### Calculated values of effective electron mass and effective hole mass: crystals that contain oxygen

The following values of effective electron mass and effective hole mass for 7 crystals that contain oxygen are calculated, not measured. The calculations used RPBE as implemented in GPAW 26.7.0. All structures used here had previously been relaxed with PBEsol. Unlike the other columns, the mean atomic mass is fixed by the formula and was not calculated.

\begin{tabular}{lrrrr}
\hline
crystal & structure & electron mass (mₑ) & hole mass (mₑ) & mean atomic mass (u) \\
\hline
SiGeO4 & P-42\_1m & 0.3 & 1.313 & 27.5 \\
TaSbO5 & Amm2 & 0.5 & 2.010 & 54.7 \\
ScGaO3 & P6\_3/mmc & 0.4 & 1.110 & 32.5 \\
Ba2ZrHfO6 & Fm-3m & 0.5 & 1.216 & 64.0 \\
Ga3InO6 & Cm & 0.2 & 3.232 & 42.0 \\
V2O5 & Pmmn & 2.7 & 3.038 & 26.0 \\
Nb2PbO6 & R3 & 4.2 & 2.055 & 54.3 \\
\hline
\end{tabular}

Within this set, the effective electron mass and the mean atomic mass vary largely independently of each other. Of the crystals listed, Nb2PbO6 has the largest effective electron mass (4.2 mₑ) and Ga3InO6 the smallest (0.2 mₑ).